Crystals of space group R3m that contain tellurium: mean nearest-neighbour distance, density, Fermi velocity and density of states near the Fermi level

We calculated the mean nearest-neighbour distance, density, Fermi velocity and density of states near the Fermi level of 6 crystals of space group R3m that contain tellurium with PBEsol. The calculations used GPAW 26.7.0. The table gives the results.

\begin{tabular}{lrrrr}
\hline
crystal & mean nearest-neighbour distance (Å) & density (g/cm³) & mean Fermi velocity (×10⁵ m/s) & DOS within 0.2 eV of the Fermi level (states/eV per atom) \\
\hline
KVTe2 & 2.92 & 5.1 & 1.191 & 0.98 \\
ZnCoTe2 & 2.50 & 6.3 & 3.502 & 0.67 \\
InTe3 & 3.03 & 7.0 & 5.674 & 0.61 \\
CuSbTe2 & 2.64 & 6.0 & 4.369 & 0.44 \\
InCuTeS & 2.42 & 5.5 & 3.508 & 0.28 \\
AlAuTe2 & 2.64 & 6.6 & 3.813 & 0.21 \\
\hline
\end{tabular}

The density is highest for InTe3, at 7.0 g/cm³, and lowest for KVTe2, at 5.1 g/cm³. Density and Fermi velocity mostly rise together. A higher density usually comes with a higher Fermi velocity. Compare ZnCoTe2 with CuSbTe2. The density of ZnCoTe2 is higher, at 6.3 g/cm³ against 6.0 g/cm³. But its Fermi velocity is lower, at 3.502 ×10⁵ m/s against 4.369 ×10⁵ m/s.